# Densities of states near the Fermi level calculated for crystals of two elements

The densities of states near the Fermi level shown here were obtained from HSE06 calculations in VASP 6.6.1 for 6 crystals of two elements. For the geometry, structures that had previously been relaxed with r2SCAN+rVV10 were used. No calculation was needed for the mean atomic mass, as it was obtained from the formula of each crystal.

```
crystal            mean atomic mass (u)  DOS within 0.2 eV of the Fermi level (states/eV per atom)
BS (NiAs type)                     21.4                                                      0.148
NiO2 (I4_1/amd)                    30.2                                                      0.107
GeTe (P3m1)                       100.1                                                      0.077
MoTe2 (CdI2 type)                 117.0                                                      0.274
BS (wurtzite)                      21.4                                                      0.256
Se2C (CdI2 type)                   56.7                                                      0.480
```

No clear relation between density of states near the Fermi level and mean atomic mass could be seen in this table.